# Computed gap between filled and empty levels and maximum shift of a host atom for point defects in crystals that contain bromine

The table lists the gap between filled and empty levels and maximum shift of a host atom of 9 point defects in crystals that contain bromine, calculated with PBEsol in Quantum ESPRESSO.

| crystal | crystal structure | defect | gap between filled and empty levels (eV) | max. shift of a host atom (Å) |
|---|---|---|---|---|
| AgBr | rock salt | Ag vacancy, cell of 31 atoms | 0.000 | 0.1 |
| CsBrF4 | Immm | Cs vacancy, cell of 23 atoms | 0.000 | 0.2 |
| Ti2BrN2F | – | N vacancy (site 2 of 2), sheet, cell of 23 atoms | 0.000 | 0.1 |
| RbBr | rock salt | Br vacancy, cell of 31 atoms | 0.022 | 0.0 |
| Ba2CuBrO2 | R-3m | Ba vacancy, cell of 23 atoms | 0.106 | 0.4 |
| TlBr | rock salt | H interstitial, cell of 33 atoms | 0.188 | 0.4 |
| Cs2BrCl | P4/mmm | Cl vacancy, +1.2% biaxial strain in the (001) plane, cell of 31 atoms | 0.287 | 0.0 |
| Ca2BrN | R-3m | Br interstitial, +2.25% biaxial strain in the (0001) plane, cell of 29 atoms | 1.124 | 0.5 |
| Na2BrCl | P4/mmm | Cl-on-Br antisite, cell of 32 atoms | 4.439 | 0.1 |

Within this set, the maximum shift of a host atom shows no consistent dependence on the gap between filled and empty levels.